## Crystals that contain ruthenium: transverse speed of sound and Young's modulus

For 20 crystals that contain ruthenium, the table gives the transverse speed of sound and Young's modulus calculated with MACE-MPA-0 in MACE 0.3.16. Whether every crystal listed here can actually be made is not settled by these calculations. Some are known only on paper.

| crystal | structure | transverse speed of sound (km/s) | Young's modulus (GPa) |
|---|---|---|---|
| IrRu | P4/mmm | 3.8 | 616.5 |
| CoRu | NiAs type | 3.5 | 327.3 |
| Cr4FeRu3N2 | I4/mmm | 3.8 | 323.8 |
| CoNiRu | P3m1 | 3.5 | 315.9 |
| RuW3Mo2 | Amm2 | 2.5 | 260.1 |
| Ru2SiGe | P2_1 | 3.3 | 246.9 |
| CuRu | P3m1 | 2.8 | 218.8 |
| IrRu3O8 | Immm | 3.2 | 212.6 |
| TaRuW | Amm2 | 2.2 | 211.9 |
| TaAlCo5Ru | Pmm2 | 2.7 | 202.9 |
| Sr2HfRuO6 | P4/mmm | 3.4 | 202.4 |
| V2CoRuSi2 | Pmn2_1 | 3.3 | 194.6 |
| HfRuPb2O6 | Fm-3m | 2.5 | 167.2 |
| Al2CuRu | Cmme | 3.0 | 160.5 |
| CoRu2Si6 | Immm | 3.3 | 160.4 |
| TiNbRu4 | F-43m | 2.2 | 130.1 |
| Co2PdRuSi8 | P2/m | 2.6 | 99.6 |
| CoNiRuSi6 | Imm2 | 2.5 | 88.8 |
| KHf2RuO6 | C2/m | 2.0 | 70.2 |
| Co2PdRu2Si10 | R3m | 2.1 | 67.0 |

The highest Young's modulus in the table belongs to IrRu (616.5 GPa), the lowest to Co2PdRu2Si10 (67.0 GPa). Where the transverse speed of sound is higher, the Young's modulus tends to be higher too. One exception is CoRu2Si6: its transverse speed of sound is higher than that of RuW3Mo2 (3.3 km/s against 2.5 km/s), yet its Young's modulus is lower (160.4 GPa against 260.1 GPa). Another such case involves Al2CuRu and TaRuW. Although the transverse speed of sound of Al2CuRu (3.0 km/s) is higher than that of TaRuW (2.2 km/s), the Young's modulus of Al2CuRu is lower, at 160.5 GPa compared with 211.9 GPa.